The values of maximum shift of a host atom and outward shift of the neighbours below were calculated, not measured. They cover 17 point defects in crystals that contain titanium and were obtained with MEAM in LAMMPS 22 Jul 2025.

```json
[
  {"crystal": "Ti3Al", "crystal structure": "P6_3/mmc", "defect": "Ti vacancy, cell of 23 atoms", "max. shift of a host atom (Å)": 0.06, "mean outward shift of neighbours (Å)": -0.02},
  {"crystal": "TiAl2", "crystal structure": "Cmmm", "defect": "Ti-on-Al antisite (site 1 of 3), cell of 36 atoms", "max. shift of a host atom (Å)": 0.01, "mean outward shift of neighbours (Å)": 0.01},
  {"crystal": "TiAlNi2", "crystal structure": "Heusler", "defect": "Ti vacancy, cell of 31 atoms", "max. shift of a host atom (Å)": 0.28, "mean outward shift of neighbours (Å)": -0.28},
  {"crystal": "TiAlNi6", "crystal structure": "P4/mmm", "defect": "Ti-on-Al antisite, cell of 32 atoms", "max. shift of a host atom (Å)": 0.05, "mean outward shift of neighbours (Å)": 0.01},
  {"crystal": "TiAl3", "crystal structure": "C2/m", "defect": "Ti-on-Al antisite (next to 7 Al and 5 Ti), cell of 24 atoms", "max. shift of a host atom (Å)": 0.04, "mean outward shift of neighbours (Å)": 0.01},
  {"crystal": "TiAl4Ni", "crystal structure": "Amm2", "defect": "Al-on-Ni antisite, cell of 36 atoms", "max. shift of a host atom (Å)": 0.08, "mean outward shift of neighbours (Å)": 0.06},
  {"crystal": "Ti3Pt", "crystal structure": "Pm-3n", "defect": "Pt-on-Ti antisite, cell of 32 atoms", "max. shift of a host atom (Å)": 0.05, "mean outward shift of neighbours (Å)": -0.02},
  {"crystal": "Ti2Ni", "crystal structure": "antifluorite", "defect": "Ni vacancy, cell of 23 atoms", "max. shift of a host atom (Å)": 0.12, "mean outward shift of neighbours (Å)": -0.12},
  {"crystal": "TiCo2", "crystal structure": "cubic Laves", "defect": "Co-on-Ti antisite, cell of 24 atoms", "max. shift of a host atom (Å)": 0.07, "mean outward shift of neighbours (Å)": -0.01},
  {"crystal": "Ti3AlN4", "crystal structure": "P-43m", "defect": "Ti-on-Al antisite, cell of 32 atoms", "max. shift of a host atom (Å)": 0.28, "mean outward shift of neighbours (Å)": 0.28},
  {"crystal": "TiN", "crystal structure": "I4/mmm", "defect": "N vacancy, −4.5% biaxial strain in the (001) plane, cell of 31 atoms", "max. shift of a host atom (Å)": 0.17, "mean outward shift of neighbours (Å)": 0.07},
  {"crystal": "TiPt3", "crystal structure": "Cmmm", "defect": "Pt vacancy (site 1 of 2), −0.5% biaxial strain in the (110) plane, cell of 31 atoms", "max. shift of a host atom (Å)": 0.04, "mean outward shift of neighbours (Å)": -0.02},
  {"crystal": "Ti4Al11Ni", "crystal structure": "P4mm", "defect": "Al vacancy (site 7 of 7), cell of 31 atoms", "max. shift of a host atom (Å)": 0.07, "mean outward shift of neighbours (Å)": 0.00},
  {"crystal": "TiPd3", "crystal structure": "Cu3Au type", "defect": "Ti-on-Pd antisite, cell of 32 atoms", "max. shift of a host atom (Å)": 0.06, "mean outward shift of neighbours (Å)": 0.01},
  {"crystal": "Ti2AlN3", "crystal structure": "C2/m", "defect": "N vacancy (site 3 of 4), cell of 35 atoms", "max. shift of a host atom (Å)": 0.08, "mean outward shift of neighbours (Å)": 0.00},
  {"crystal": "TiPt8", "crystal structure": "I4/mmm", "defect": "Pt vacancy (next to 11 Pt and 1 Ti), cell of 26 atoms", "max. shift of a host atom (Å)": 0.04, "mean outward shift of neighbours (Å)": -0.03},
  {"crystal": "TiPt", "crystal structure": "Pmma", "defect": "Pt vacancy, cell of 31 atoms", "max. shift of a host atom (Å)": 0.28, "mean outward shift of neighbours (Å)": -0.04}
]
```

Of all entries, the Ti-on-Al antisite in Ti3AlN4 has the largest outward shift of the neighbours (0.28 Å). The Ti vacancy in TiAlNi2 has the smallest (-0.28 Å). In these data, the maximum shift of a host atom does not follow the outward shift of the neighbours in any clear way.